### Table of surface energy, mean nearest-neighbour distance and work function for films with (100) faces

Here we compare 9 films with (100) faces. For each one the table gives the surface energy, mean nearest-neighbour distance and work function. The values come from PBEsol calculations in the unnamed code.

```
crystal        crystal structure    film  surface energy (J/m²)  mean nearest-neighbour distance (Å)  work function (eV)
Nb2AlN3(100)                C2/m  14.0 Å                  2.912                               2.0380               3.725
Ag2Mo3(100)                 C2/m  13.6 Å                  2.811                               2.5214               4.103
TaW2Si6(100)                C2/m   4.0 Å                  2.336                               2.4270               4.705
Hf2Pd(100)                I4/mmm   6.5 Å                  2.208                               2.7195               3.542
TiSiGe(100)                 Fdd2   6.1 Å                  2.084                               2.5082               4.069
Zr2Sb(100)                I4/mmm   6.1 Å                  1.693                               2.8798               3.654
Ba2CuO3(100)                Immm   5.6 Å                  1.348                               2.1047               2.905
CoAgSn2(100)              Pmn2_1   3.9 Å                  0.850                               2.4365               4.040
Cu2SnTe3(100)               Imm2   8.6 Å                  0.392                               2.5499               4.995
```

Cu2SnTe3(100) has the largest work function in the table, at 4.995 eV. Ba2CuO3(100) has the smallest, at 2.905 eV. We find no clear link between the mean nearest-neighbour distance and the work function in these crystals. Ag2Mo3(100) and Cu2SnTe3(100) match closely in mean nearest-neighbour distance, at 2.5214 Å and 2.5499 Å. In work function they differ clearly, with 4.103 eV and 4.995 eV.